The following table holds maximum atomic spin moment and volume per atom of 8 crystals of space group P4/mmm, as computed with PBEsol in VASP. We take the mean atomic mass from the formula, not from the calculations.

| crystal | max. spin moment of an atom (μB) | mean atomic mass (u) | volume per atom (Å³) |
|---|---|---|---|
| MnFe2Ni9 | 3.21 | 57.9 | 10.687 |
| GaCo4Ni3 | 1.52 | 60.2 | 10.715 |
| MnFeNi6 | 3.23 | 57.9 | 10.720 |
| Fe6CoNi | 2.56 | 56.6 | 11.016 |
| ZrTi2PbO6 | 0.59 | 49.0 | 11.545 |
| TiInCo2N | 0.98 | 58.9 | 12.089 |
| ZnCoTe2 | 1.18 | 94.9 | 19.989 |
| Ce2TeS | 0.68 | 110.0 | 26.463 |

For the volume per atom, Ce2TeS leads the table with 26.463 Å³, and MnFe2Ni9 comes last with 10.687 Å³. We see a general tendency for a larger maximum atomic spin moment to go with a smaller volume per atom. ZnCoTe2 and ZrTi2PbO6 do not fit the tendency. With the larger maximum atomic spin moment (1.18 μB against 0.59 μB), ZnCoTe2 still has the larger volume per atom (19.989 Å³ against 11.545 Å³).